The numbers below are calculated, not measured: density and volume per atom for 11 crystals of four elements, obtained with PET-OMAD-S in UPET. The mean atomic mass isn't a calculated result. It follows directly from the chemical formula.

```
crystal,structure,density (g/cm³),mean atomic mass (u),volume per atom (Å³)
In2Ag3Au2Pd3,Pm,12.40,126.65,17.0
Ga3In2As3P2,Imm2,5.07,72.55,23.7
Hf2TaNbC4,I4/mmm,12.21,84.86,11.5
CsLiZnF4,P4/mmm,4.12,40.17,16.2
Al3GaIn2N6,P31m,5.26,38.70,12.2
BaAl2SnO6,P4/mmm,6.31,40.60,10.7
HfSi3Ge3C,Pmm2,5.28,61.58,19.3
Co2Pt2Si3Ge,Pm,10.34,83.11,13.3
ScTaCd2As2,F222,9.01,100.09,18.4
LuScPt2Bi2,R3m,12.33,171.34,23.1
AlGaAsN,P1,4.73,46.41,16.3
```

In this set, In2Ag3Au2Pd3 has the highest density, 12.40 g/cm³, and CsLiZnF4 the lowest, 4.12 g/cm³. Mean atomic mass and density broadly move in the same direction in this set: a higher mean atomic mass tends to come with a higher density. Compare Ga3In2As3P2 with BaAl2SnO6. Although Ga3In2As3P2 has the higher mean atomic mass, 72.55 u against 40.60 u, its density of 5.07 g/cm³ is lower than that of BaAl2SnO6, 6.31 g/cm³. Ga3In2As3P2 is less dense than BaAl2SnO6 despite having heavier atoms. With a volume per atom of 23.7 Å³ against 10.7 Å³, the extra room explains the difference.